This table holds calculated band gap, mean nearest-neighbour distance and density for 6 crystals of space group Pnma that contain oxygen. The calculations used LDA and were run in VASP. Unlike the other columns, the mean atomic mass follows from the formula alone and needs no calculation. As a rule, LDA gives band gaps smaller than those found by measurement.

| crystal | band gap (eV) | mean nearest-neighbour distance (Å) | density (g/cm³) | mean atomic mass (u) |
|---|---|---|---|---|
| LaLuO3 | 4.478 | 2.197 | 8.7 | 72.38 |
| LaYO3 | 4.378 | 2.245 | 6.3 | 55.16 |
| LaScO3 | 3.892 | 2.129 | 6.0 | 46.37 |
| KNO3 | 2.718 | 1.544 | 2.4 | 20.22 |
| CaGeO3 | 2.583 | 1.970 | 5.3 | 32.14 |
| CaCo2O4 | 0.335 | 1.945 | 5.9 | 31.71 |

The mean atomic mass and the band gap tend to move together in this set: crystals with a higher mean atomic mass usually have a larger band gap. CaGeO3 does not follow this: its mean atomic mass is higher than that of KNO3 (32.14 u against 20.22 u), yet its band gap is smaller (2.583 eV against 2.718 eV). In this set, LaLuO3 has the largest band gap and CaCo2O4 the smallest band gap, with values of 4.478 eV and 0.335 eV. The mean atomic mass hardly differs between CaGeO3 (32.14 u) and CaCo2O4 (31.71 u), while the band gap does: 2.583 eV against 0.335 eV. The 3 crystals that contain lanthanum have a mean band gap of 4.249 eV, the others a mean of 1.879 eV.